Density, lattice parameter a and formation energy of crystals with the cubic Laves structure that contain nickel: calculated values

I calculated the density, lattice parameter a and formation energy of 6 crystals with the cubic Laves structure that contain nickel with PET-OMat-S, using UPET, and the values are collected below. Unlike the other columns, the mean atomic mass follows directly from the formula.

| crystal | mean atomic mass (u) | density (g/cm³) | a (Å) | formation energy (eV/atom) |
|---|---|---|---|---|
| NaNi2 | 47 | 5.52 | 6.9642 | 0.2438 |
| CaNi2 | 52 | 5.67 | 7.1715 | -0.1868 |
| LuNi2 | 97 | 11.08 | 7.0499 | -0.5151 |
| YNi2 | 69 | 7.46 | 7.1632 | -0.4280 |
| HfNi2 | 99 | 11.95 | 6.9026 | -0.4756 |
| GdNi2 | 92 | 9.85 | 7.1808 | -0.4004 |

HfNi2 has the highest density in the table (11.95 g/cm³), and NaNi2 has the lowest density (5.52 g/cm³). The sequence by mean atomic mass matches the sequence by density entry for entry.